**Computed outward shift of the neighbours, maximum shift of a host atom and defect formation energy for a set of point defects in crystals that contain molybdenum**

Below are 14 point defects in crystals that contain molybdenum with their outward shift of the neighbours, maximum shift of a host atom and defect formation energy. Every value comes from a SevenNet-0+D3(BJ) calculation in SevenNet 0.13.0.

```
crystal     crystal structure                                                                                    defect  mean outward shift of neighbours (Å)  max. shift of a host atom (Å)  defect formation energy (eV)
MoSe2                P6_3/mmc                                                       Se-on-Mo antisite, cell of 24 atoms                                 0.182                           0.39                         4.815
W2Mo2Se3S5                 Pm                                Se-on-Mo antisite (next to 5 S and 1 Se), cell of 24 atoms                                 0.058                           0.08                         4.181
WMoSe2S2                 P3m1                                                        S-on-Mo antisite, cell of 24 atoms                                 0.054                           0.08                         4.328
Mo2TeSeS2                P3m1  Se-on-S antisite (site 1 of 2), −3% biaxial strain in the (0001) plane, cell of 24 atoms                                 0.048                           0.05                         0.604
WMoTe2S2                 P3m1                                                        Mo-on-W antisite, cell of 24 atoms                                 0.001                           0.05                        -0.274
WMoSeS3                  P3m1                                                        Mo-on-W antisite, cell of 24 atoms                                -0.004                           0.01                        -0.121
Mo2TeSe3                 P3m1             Se-on-Te antisite, −1.5% biaxial strain in the (0001) plane, cell of 24 atoms                                -0.024                           0.04                        -0.947
WMoTeSe3                 P3m1                                                       Se-on-Te antisite, cell of 24 atoms                                -0.029                           0.04                        -0.859
MoS2                 P6_3/mmc                     S vacancy, +1.5% biaxial strain in the (0001) plane, cell of 23 atoms                                -0.032                           0.08                         3.232
WMo3S8                   Pmm2                                                 S vacancy (site 2 of 4), cell of 23 atoms                                -0.036                           0.08                         3.154
MoSeS                   P-6m2                                                               S vacancy, cell of 23 atoms                                -0.065                           0.11                         3.391
W3MoSe5S3                P3m1                                                 S vacancy (site 2 of 3), cell of 35 atoms                                -0.087                           0.14                         3.471
Mo4SeS7                    Pm                                                Mo vacancy (site 1 of 4), cell of 23 atoms                                -0.093                           0.24                         5.064
WMo2Se3S3                  Cm                                       Mo vacancy (next to 2 S and 4 Se), cell of 26 atoms                                -0.096                           0.21                         3.870
```

The Mo vacancy in Mo4SeS7 has the highest defect formation energy in the table, 5.064 eV, and the Se-on-Te antisite in Mo2TeSe3 has the lowest, at -0.947 eV. Crystals with a larger maximum shift of a host atom mostly have a higher defect formation energy as well. The tendency does not hold for the S vacancy in W3MoSe5S3 and the S-on-Mo antisite in WMoSe2S2. The maximum shift of a host atom of the S vacancy in W3MoSe5S3 is larger (0.14 Å against 0.08 Å), but its defect formation energy is lower (3.471 eV against 4.328 eV). The trend also fails for the S vacancy in MoSeS relative to the Se-on-Mo antisite in W2Mo2Se3S5. Although its maximum shift of a host atom is larger (0.11 Å versus 0.08 Å), the S vacancy in MoSeS has a defect formation energy of 3.391 eV, which is lower than the 4.181 eV of the Se-on-Mo antisite in W2Mo2Se3S5. For the defect formation energy, the mean is -0.369 eV over the 4 crystals that contain tellurium and 3.538 eV over all others. Each defect is neutral. Atoms removed or added are exchanged with the pure elements, and the energies refer to this exchange.